## Current results on volume per atom and density for crystals that contain tellurium

I have now computed volume per atom and density for 7 crystals that contain tellurium with PBE, running VASP, and the results are collected in the following table. The mean atomic mass in the table is not a calculated result. It follows directly from the formula of each crystal.

| crystal | volume per atom (Å³) | density (g/cm³) | mean atomic mass (u) |
|---|---|---|---|
| Mo2Te (P6/mmm) | 20.46 | 8.64 | 106.50 |
| Cd2TeO (P6/mmm) | 24.46 | 6.25 | 92.10 |
| SnTe (Fmmm) | 33.33 | 6.14 | 123.16 |
| Ga6GeTe (P-6m2) | 22.48 | 5.71 | 77.32 |
| Be3Cd2Te (I4/mmm) | 20.75 | 5.06 | 63.24 |
| NaTlTe2 (P-4m2) | 41.29 | 4.85 | 120.64 |
| Be3Te2O (P6/mmm) | 20.08 | 4.11 | 49.71 |

Of the crystals in the table, NaTlTe2 has the largest volume per atom (41.29 Å³) and Be3Te2O the smallest volume per atom (20.08 Å³). Broadly, a crystal with a higher mean atomic mass also has a larger volume per atom in these results. I note an exception in Mo2Te compared with Ga6GeTe: its mean atomic mass is higher (106.50 u versus 77.32 u), while its volume per atom is smaller (20.46 Å³ versus 22.48 Å³). PBE usually gives volumes slightly larger than measured, and so densities slightly too low.